**Crystals of space group R3: volume per atom, density and band gap**

Set out below are the volume per atom, density and band gap of 12 crystals of space group R3. Every value was calculated with CP2K, using PBE+D3.

```
crystal         volume per atom (Å³)  density (g/cm³)  band gap (eV)
AlGa3O6                         9.68             5.70           3.00
AlGa2InO6                      10.35             6.05           2.39
Si3Ge3N8                       10.63             4.62           2.88
MgIn2GeO6                      11.47             6.12           1.75
ZnCuSn2O6                      11.83             6.49           0.00
MgZnSn2O6                      11.84             5.93           1.66
AlIn3O6                        11.91             6.51           1.51
GaIn3O6                        12.36             6.86           1.09
Ga2InBiO6                      12.41             7.48           1.80
In2CdGeO6                      12.49             6.79           0.77
Si3Pb3N8                       13.28             7.31           0.25
Ba3Mg2CdB3O9F3                 14.50             4.40           3.52
```

The extremes of band gap are found in Ba3Mg2CdB3O9F3 (3.52 eV) and ZnCuSn2O6 (0.00 eV). In most cases, the crystal with the larger band gap of a given pair is the one with the lower density. The tendency does not hold for Ga2InBiO6 and ZnCuSn2O6. Although the band gap of Ga2InBiO6 is larger (1.80 eV as against 0.00 eV), its density of 7.48 g/cm³ is higher than the 6.49 g/cm³ of ZnCuSn2O6. Whether each of these crystals can be prepared is not something these calculations can establish, and a number of them exist only in theory.